**Density of states near the Fermi level, mean nearest-neighbour distance and density of crystals of two elements**

The table below lists the density of states near the Fermi level, mean nearest-neighbour distance and density of 9 crystals of two elements, as calculated with optB86b-vdW in VASP 6.6.1. It should be noted that the mean atomic mass is taken from the formula rather than from the calculations.

| crystal | structure | DOS within 0.2 eV of the Fermi level (states/eV per atom) | mean nearest-neighbour distance (Å) | density (g/cm³) | mean atomic mass (u) |
|---|---|---|---|---|---|
| GaIn3 | Cmmm | 0.448 | 3.0845 | 6.990 | 103.55 |
| ZrTi | P-3m1 | 1.062 | 2.9180 | 5.808 | 69.55 |
| TaAg3 | Cu3Au type | 1.830 | 2.9165 | 11.941 | 126.14 |
| Ti3W5 | Im-3m | 1.284 | 2.7342 | 14.020 | 132.85 |
| V3Sn | Pm-3n | 1.461 | 2.5353 | 7.548 | 67.88 |
| ZnNi | P4/mmm | 0.298 | 2.5050 | 8.733 | 62.04 |
| Fe2Ni | Cmme | 1.088 | 2.4152 | 8.551 | 56.79 |
| NiSi | P2_13 | 0.339 | 2.3622 | 6.310 | 43.39 |
| ZrB2 | P6/mmm | 0.104 | 2.0665 | 6.102 | 37.61 |

The mean nearest-neighbour distance ranges from 2.0665 Å for ZrB2 to 3.0845 Å for GaIn3. As a rule, the crystals with the higher mean atomic mass are also those with the larger mean nearest-neighbour distance. An exception is found in Ti3W5 and GaIn3: Ti3W5 has the higher mean atomic mass of the two (132.85 u against 103.55 u), yet its mean nearest-neighbour distance is smaller than that of GaIn3 (2.7342 Å against 3.0845 Å).